# A table of crystals that contain palladium with density, net spin moment per atom and mean nearest-neighbour distance

So we have 6 crystals that contain palladium. For each, the table shows the density, net spin moment per atom and mean nearest-neighbour distance, calculated with HSE06. The code was the unnamed code.

| crystal | structure | density (g/cm³) | net moment per atom (μB) | mean nearest-neighbour distance (Å) |
|---|---|---|---|---|
| MnPdO2 | R-3m | 6.9 | 0.998 | 1.995 |
| Al2CoPd6 | Cm | 9.6 | 0.316 | 2.548 |
| CrPd4 | I4/m | 10.5 | 0.731 | 2.701 |
| CoPd8 | I4/mmm | 11.4 | 0.590 | 2.715 |
| CoNiPd4Sn2 | Pmmm | 10.7 | 0.228 | 2.736 |
| Fe2PdPt5 | I4/mmm | 16.9 | 1.306 | 2.744 |

Which crystal has the largest net spin moment per atom? That's Fe2PdPt5, at 1.306 μB. The smallest belongs to CoNiPd4Sn2, at 0.228 μB. What about the net spin moment per atom and the density? In this table I don't see a clear link between them.